## Transverse speed of sound, mean nearest-neighbour distance and effective hole mass for a set of crystals of three elements

We consider 12 crystals of three elements. Their transverse speed of sound, mean nearest-neighbour distance and effective hole mass, given in the table, are results of PBE calculations carried out in VASP 6.6.1.

```
crystal                    transverse speed of sound (km/s)  mean nearest-neighbour distance (Å)  hole mass (mₑ)
Sc5AlN6 (P31m)                                          4.4                                2.062             0.4
CsKSe3 (Cmc2_1)                                         1.3                                2.845             2.4
Cu3AgO2 (R-3m)                                          1.2                                1.918             0.6
Sr3PbF8 (Pm-3m)                                         2.4                                2.547             2.6
BaMgS2 (R-3m)                                           2.5                                2.843             0.5
Mg6SbAs3 (Cm)                                           2.0                                2.696             0.1
Li2CdCl4 (spinel)                                       1.9                                2.533             1.5
ScInO3 (R3c)                                            3.5                                2.095             1.8
Ca3PF3 (Pm-3m)                                          3.8                                2.651             0.5
Al3InSb4 (Pmm2)                                         2.4                                2.716             0.1
KPbCl3 (cubic perovskite)                               1.6                                3.081             0.2
MgCd2S3 (P6_3mc)                                        2.2                                2.516             0.5
```

No consistent connection between the mean nearest-neighbour distance and the transverse speed of sound can be discerned in these data. The mean nearest-neighbour distance hardly distinguishes Mg6SbAs3 (2.696 Å) from Ca3PF3 (2.651 Å). The transverse speed of sound, however, does: 2.0 km/s for Mg6SbAs3, 3.8 km/s for Ca3PF3.